### Point defects in crystals that contain phosphorus, with outward shift of the neighbours and maximum shift of a host atom

For each of 19 point defects in crystals that contain phosphorus, outward shift of the neighbours and maximum shift of a host atom are given. These were obtained with SevenNet-l3i5, run in SevenNet.

| crystal | crystal structure | defect | mean outward shift of neighbours (Å) | max. shift of a host atom (Å) |
|---|---|---|---|---|
| In4SbP3 | P-43m | Sb vacancy, cell of 31 atoms | −0.39 | 0.39 |
| K4CdP2 | R-3m | K vacancy (9-fold site), cell of 27 atoms | −0.12 | 0.48 |
| Ga5As4P | R3m | As-on-Ga antisite (site 4 of 5), cell of 30 atoms | 0.07 | 0.08 |
| AlGaIn2P4 | R3m | Ga-on-Al antisite, cell of 32 atoms | 0.02 | 0.02 |
| Li6PBrO5 | F-43m | Br vacancy, cell of 51 atoms | 0.09 | 0.09 |
| Ga3AsP2 | P3m1 | P-on-Ga antisite (next to 3 As and 1 P), cell of 24 atoms | −0.01 | 0.15 |
| AlInAsP | Cc | As-on-P antisite, cell of 32 atoms | 0.07 | 0.08 |
| NbP2 | C2/m | P vacancy (4-fold site), cell of 35 atoms | 0.19 | 0.19 |
| Al6SbAsP4 | Cm | P vacancy (site 4 of 4), cell of 35 atoms | −0.10 | 0.49 |
| Al2AsP | P3m1 | P-on-As antisite, cell of 36 atoms | −0.07 | 0.08 |
| AlIn2P3 | P3m1 | P-on-Al antisite, cell of 24 atoms | 0.02 | 0.11 |
| Al2PN | P3m1 | P-on-Al antisite (3-fold site), cell of 36 atoms | 0.46 | 0.58 |
| AlIn3As2P2 | R3m | In-on-As antisite (next to 1 Al and 3 In), cell of 32 atoms | 0.14 | 0.40 |
| CaCo2P2 | I4/mmm | P-on-Co antisite, cell of 25 atoms | 0.12 | 0.12 |
| ZnSnAsP | Cc | P vacancy, cell of 31 atoms | 0.04 | 0.47 |
| Al4As3P | Pmm2 | Al-on-P antisite, −2.4% biaxial strain in the (001) plane, cell of 32 atoms | 0.16 | 0.24 |
| Al2SbP | P-4m2 | Al vacancy, cell of 31 atoms | −0.18 | 0.37 |
| GaIn2As2P | P-4m2 | Ga-on-In antisite (next to 2 As and 2 P), cell of 24 atoms | −0.13 | 0.14 |
| Al3InAs3P | Amm2 | As-on-In antisite, cell of 32 atoms | −0.10 | 0.10 |

Knowing the maximum shift of a host atom of a crystal here says little about its outward shift of the neighbours.